## Ionisation energy and electron affinity for a set of films with (11-20) faces that contain nitrogen

For 13 films with (11-20) faces that contain nitrogen, the ionisation energy and electron affinity were calculated with HSE06@PBE, using GPAW 26.7.0, and are collected in the table that follows. The structures on which these results rest had been relaxed with PBEsol beforehand.

| crystal | crystal structure | film | ionisation energy (eV) | electron affinity (eV) |
|---|---|---|---|---|
| BN(11-20) | wurtzite | 12.7 Å | 7.526 | 2.09 |
| B2PN(11-20) | P3m1 | 4.3 Å | 5.852 | 4.88 |
| YNbSN2(11-20) | P-6m2 | 5.5 Å | 5.980 | 3.87 |
| GaBN2(11-20) | R3m | 7.2 Å | 6.001 | 2.88 |
| Ga3AlN4(11-20) | P3m1 | 4.7 Å | 6.375 | 3.70 |
| Ga2In2AsP2N(11-20) | – | 8 Å, N at the surface | 5.657 | 3.97 |
| AlB3N4(11-20) | P3m1 | 6.7 Å | 6.225 | 2.72 |
| AlGaInN3(11-20) | P3m1 | 4.9 Å | 6.040 | 4.16 |
| AlGaPN(11-20) | – | 8 Å, N at the surface | 5.543 | 4.55 |
| MgGeN2(11-20) | R-3m | 8.9 Å | 5.250 | 3.48 |
| Li4NCl(11-20) | R-3m | 5.4 Å | 3.791 | 1.48 |
| InN(11-20) | – | 7 Å, In at the surface | 5.974 | 4.92 |
| AlN(11-20) | P6_3/mmc | 16.5 Å | 5.366 | 2.18 |

The electron affinity is largest for InN(11-20), which reaches 4.92 eV, and smallest for Li4NCl(11-20), which has 1.48 eV. No clear tendency links the electron affinity with the ionisation energy in this set of crystals.